**Surface energy and mean nearest-neighbour distance of films with (100) faces**

Below are the surface energy and mean nearest-neighbour distance of 13 films with (100) faces. The values are results of PET-OMat-S calculations carried out with UPET.

```
crystal	crystal structure	film	surface energy (J/m²)	mean nearest-neighbour distance (Å)
In3As2P(100)	I-4m2	6.4 Å	0.513	2.6229
HfNbO4(100)	Pmmn	3.6 Å	0.771	1.9861
LiYAlSi2(100)	Imm2	4.0 Å	0.878	2.5493
NiPdGe2(100)	Pmn2_1	5.4 Å	1.043	2.3926
Sc2AlN3(100)	Cmc2_1	16.0 Å	1.383	1.9720
NiGe(100)	Pnma	5.3 Å	1.517	2.3394
Ti2Si3Ge(100)	C2	8.5 Å	1.622	2.5613
CoGe(100)	C2/m	11.6 Å	1.651	2.3744
Ta2NbAl9(100)	C2/m	6.8 Å	1.686	2.6786
TiTaSi2(100)	Cmmm	5.4 Å	1.892	2.5876
RuB2(100)	Pmmn	8.5 Å	2.379	1.8824
TiNiSi(100)	Pnma	6.2 Å	2.458	2.3457
FeCo4(100)	C2/m	3.6 Å	2.503	2.4029
```

The surface energy is highest for FeCo4(100) (2.503 J/m²) and lowest for In3As2P(100) (0.513 J/m²). No clear relation between the surface energy and the mean nearest-neighbour distance can be seen in this table. The 3 crystals that contain titanium have a mean surface energy of 1.991 J/m². For the others, the mean is 1.432 J/m².